Computed band gaps for a set of crystals of space group Pmc2_1

The following table gives the band gaps of 10 crystals of space group Pmc2_1, as calculated in GPAW 26.7.0 with HSE06@PBE. Before these calculations, the structures were relaxed with PBE. The mean atomic mass column follows from the chemical formula and does not depend on the calculations.

| crystal | band gap (eV) | mean atomic mass (u) |
|---|---|---|
| AlIn3N4 | 1.240 | 53.43 |
| NaBS2 | 1.425 | 24.48 |
| Al2SbAs | 1.462 | 62.66 |
| ZnCdTe2 | 1.525 | 108.25 |
| ZnCdSe2 | 1.623 | 83.93 |
| GaAlP2 | 2.147 | 39.66 |
| MgZnTe2 | 2.313 | 86.22 |
| Zn2SeS | 2.583 | 60.45 |
| LuNbO4 | 5.112 | 55.31 |
| ZrSiO4 | 6.449 | 30.55 |

Of the crystals in the table, ZrSiO4 has the largest band gap, at 6.449 eV, and AlIn3N4 has the smallest, at 1.240 eV. The mean atomic mass does not follow the band gap in any clear way across this set.